# Crystals that contain silicon and their bulk modulus, mean nearest-neighbour distance and density

We worked through 13 crystals that contain silicon in UPET 0.3.1, computing the bulk modulus, mean nearest-neighbour distance and density of each with PET-MAD-S 1.6, and the results went into the table below.

```
crystal,bulk modulus (GPa),mean nearest-neighbour distance (Å),density (g/cm³)
TaSiC2 (P3m1),210.70,1.9572,7.90
Rb3SiH7 (P4/mbm),17.66,2.0629,2.79
Cu2HgSiSe3S (Cm),64.23,2.3030,5.98
HfNbSiC (R3m),166.81,2.3458,8.80
RuSi (P2_13),162.17,2.3773,8.17
Si9Ge5 (R3m),80.99,2.3775,3.47
ScIrSi3 (I4mm),133.77,2.4399,6.64
ZrPd3Si3Ge (Pm),125.28,2.4959,7.45
YPd2Si2 (I4/mmm),128.95,2.5341,7.02
Si2GeSn2 (R3m),59.04,2.5380,4.60
Cu12SiGeSn2 (Fmm2),120.02,2.5543,8.77
Zr2TiWSi8 (C222),140.10,2.5825,5.90
Zr2SiAs (Pmn2_1),111.95,2.7185,6.40
```

HfNbSiC stood out with the highest density of the set, 8.80 g/cm³, and Rb3SiH7 with the lowest density, 2.79 g/cm³. On the whole, bulk modulus and density moved together here. Where the bulk modulus was higher, the density was mostly higher. Zr2TiWSi8 and Cu12SiGeSn2 were among the cases that broke the trend. With 140.10 GPa, Zr2TiWSi8 had a bulk modulus that was higher than the 120.02 GPa of Cu12SiGeSn2, and still its density of 5.90 g/cm³ was lower than the 8.77 g/cm³ of Cu12SiGeSn2. These calculations could not show whether every one of these crystals can actually be made. Some exist only on paper.